## Gap between filled and empty levels and maximum shift of a host atom calculated for oxygen vacancies

We calculated the gap between filled and empty levels and maximum shift of a host atom of 14 oxygen vacancies with LDA in VASP. The results are collected in the table.

| crystal | crystal structure | defect | gap between filled and empty levels (eV) | max. shift of a host atom (Å) |
|---|---|---|---|---|
| MgO | rock salt | O vacancy, cell of 53 atoms | 2.733 | 0.01 |
| ScAlO3 | R-3 | O vacancy, cell of 39 atoms | 1.299 | 0.05 |
| CrClO | – | O vacancy, sheet, cell of 23 atoms | 0.362 | 0.08 |
| HfTiPb2O6 | Pmm2 | O vacancy (site 4 of 5), cell of 29 atoms | 0.656 | 0.27 |
| HfSnO4 | P2_1/m | O vacancy (next to 3 Sn), cell of 23 atoms | 1.398 | 0.28 |
| Zn3CdO4 | P3m1 | O vacancy (site 3 of 4), cell of 31 atoms | 0.937 | 0.29 |
| MgZn3O4 | P3m1 | O vacancy (site 4 of 4), cell of 31 atoms | 1.706 | 0.30 |
| ScInCu2O4 | P-3m1 | O vacancy (site 2 of 2), cell of 31 atoms | 1.535 | 0.33 |
| Zn2Al3GaO8 | Cm | O vacancy (site 4 of 8), cell of 27 atoms | 2.246 | 0.35 |
| Mg2SiGeO6 | R3 | O vacancy (site 2 of 2), cell of 39 atoms | 3.490 | 0.38 |
| Ba2Sr2RuMoO8 | Amm2 | O vacancy (site 5 of 5), cell of 27 atoms | 0.121 | 0.40 |
| Hf3SnO8 | P3m1 | O vacancy (site 4 of 4), cell of 35 atoms | 3.259 | 0.45 |
| FeH2SO5 | C2/c | O vacancy (3-fold site), cell of 35 atoms | 0.017 | 0.56 |
| Mn2MoSnO7 | Cm | O vacancy (site 1 of 5), cell of 32 atoms | 0.000 | 0.74 |

The largest maximum shift of a host atom belongs to the O vacancy in Mn2MoSnO7 (0.74 Å). The smallest belongs to the O vacancy in MgO (0.01 Å). For these crystals, the gap between filled and empty levels and the maximum shift of a host atom appear unrelated.